Calculations with PBE in CP2K 2026.2 were made for 12 crystals that contain potassium, and the minimum direct gaps obtained from them are listed below. Before these calculations, the structures had been relaxed with a different method, r2SCAN. The mean atomic mass was not a result of the calculations. It followed directly from the formula.

| crystal | minimum direct gap (eV) | mean atomic mass (u) |
|---|---|---|
| K3Sb (P6_3/mmc) | 0.5 | 59.76 |
| KMgBi (P4/nmm) | 0.5 | 90.79 |
| KZr2BiO6 (Fm-3m) | 0.7 | 52.65 |
| KNiPS4 (P4_2/mnm) | 0.9 | 36.71 |
| KSn2BiO6 (Fm-3m) | 1.1 | 58.15 |
| KBa4Sb3O (I4/mcm) | 1.1 | 107.74 |
| KLaSn2O6 (P4/mmm) | 1.8 | 51.14 |
| KCaZrTaO6 (F-43m) | 2.7 | 44.73 |
| K3NbO8 (I-42m) | 3.0 | 28.18 |
| KYS2 (R-3m) | 3.0 | 48.03 |
| K3NaSe2O6 (P-3) | 4.7 | 32.85 |
| K2TeOF4 (Cmcm) | 4.8 | 37.22 |

The 3 crystals that contain bismuth had a mean minimum direct gap of 0.8 eV, the others one of 2.5 eV. In most cases, a crystal with a larger minimum direct gap than another had a lower mean atomic mass. One exception was KLaSn2O6: its minimum direct gap was larger than that of KNiPS4 (1.8 eV against 0.9 eV), yet its mean atomic mass, 51.14 u, was higher than the 36.71 u of KNiPS4.